We calculated the change in volume per atom and distance to the site's neighbours of 17 point defects in crystals that contain sulfur with SevenNet-0+D3(BJ) in SevenNet 0.13.0. The results are collected in the table.

| crystal | crystal structure | defect | change in volume (%) | mean distance to neighbours (Å) |
|---|---|---|---|---|
| Zn2BeHg3S6 | Cm | 16.7% I | 7.458 | 2.926 |
| Ga3InSe3S | P3m1 | 16.7% Cl | -1.635 | 2.782 |
| TiSnSeS3 | P3m1 | Br-doped, cell of 24 atoms | 0.267 | 2.651 |
| Pd3P2S8 | P-3m1 | 16.7% In | -0.618 | 2.649 |
| Na4SeSO8 | F222 | Cl-doped, cell of 28 atoms | 6.467 | 2.581 |
| ZrHfTi2S8 | P2/m | 12.5% Cl | 0.018 | 2.579 |
| MoSeS | C2/m | Sn-doped, cell of 24 atoms | 3.693 | 2.578 |
| HfSeS | P-3m1 | Zr-doped, cell of 24 atoms | 0.182 | 2.578 |
| Mo4Se3S5 | P3m1 | As-doped, cell of 36 atoms | 0.098 | 2.554 |
| MoS2 | P6_3/mmc | As-doped, cell of 24 atoms | 0.677 | 2.541 |
| Ga4TeSe2S | P2/m | 12.5% Cl | -0.792 | 2.518 |
| Cd2SeS | Pm | P-doped, cell of 32 atoms | -0.395 | 2.483 |
| WMoSe2S2 | Pm | V-doped, cell of 24 atoms | -0.427 | 2.423 |
| ZnS | zinc blende | 12.5% Au | 1.704 | 2.413 |
| GaInS2 | R3m | Zn-doped, cell of 28 atoms | -1.317 | 2.367 |
| Li3PS4 | Fmm2 | Ge-doped, −0.75% biaxial strain in the (110) plane, cell of 32 atoms | 1.498 | 2.226 |
| ZrHf2Se4S2 | Cm | N-doped, cell of 27 atoms | -0.122 | 2.057 |

In this table, the change in volume per atom and the distance to the site's neighbours show no clear relation.